### The band gap, electron affinity and ionisation energy of sheets that contain sulfur

Calculations with HSE06+D3(BJ), run in VASP, supply the band gap, electron affinity and ionisation energy of the 8 sheets that contain sulfur in the table. A prior relaxation with PBE+D3(BJ) supplies the crystal structures for these calculations.

```
crystal,form,band gap (eV),electron affinity (eV),ionisation energy (eV)
Bi2Se2S,"parallel, Se over S",0.951,4.98,5.9
BiSbS3,2 layers,1.068,5.00,6.1
Bi2S3,"parallel, S over a deeper S",1.299,5.16,6.5
GaS,"turned 180°, S over a hollow",2.854,3.61,6.5
SnSeS,2 layers,1.482,5.09,6.6
Al2SeS,single layer,2.873,3.74,6.6
InS,single layer,2.838,4.12,7.0
SnS2,"parallel, S over S",2.340,4.99,7.3
```

The band gap and the electron affinity mostly move in opposite directions in this table. SnSeS and Bi2Se2S run against this trend: SnSeS has the larger band gap (1.482 eV against 0.951 eV), yet its electron affinity is larger, 5.09 eV against 4.98 eV. Of the crystals in the table, 3 contain bismuth. Their mean electron affinity is 5.05 eV, against 4.31 eV for the remainder. Of all entries, Bi2S3 shows the largest electron affinity (5.16 eV), while GaS shows the smallest (3.61 eV).